The entries in the table are the formation energy and minimum direct gap of 12 crystals of space group C2, computed with PBE+D3(BJ) in VASP 6.6.1. Whether each of these crystals can be made is a question these calculations do not answer, and some of them exist only on paper.

```
crystal      formation energy (eV/atom)  minimum direct gap (eV)
GaPTe2S2                         -0.164                    0.186
ZrHf2Ti2S10                      -1.558                    0.678
InCuP2O6                         -1.498                    0.725
CuSbP2Se6                        -0.100                    0.863
AgSbP2Se6                        -0.120                    0.922
AuSbP2Se6                        -0.053                    0.929
Bi4S3O3                          -0.789                    1.198
SeS                              -0.005                    1.323
Nb2BiSbCl16                      -1.211                    1.579
P4S3O3                           -0.791                    2.363
Si3GeC2O4                        -1.379                    2.400
KLiH2O2                          -1.385                    3.551
```

The minimum direct gap ranges from 0.186 eV for GaPTe2S2 to 3.551 eV for KLiH2O2. If the crystals are sorted by minimum direct gap, their formation energy shows no clear pattern. If we separate the 5 crystals that contain oxygen from the others, their mean minimum direct gap is 2.047 eV against 0.926 eV.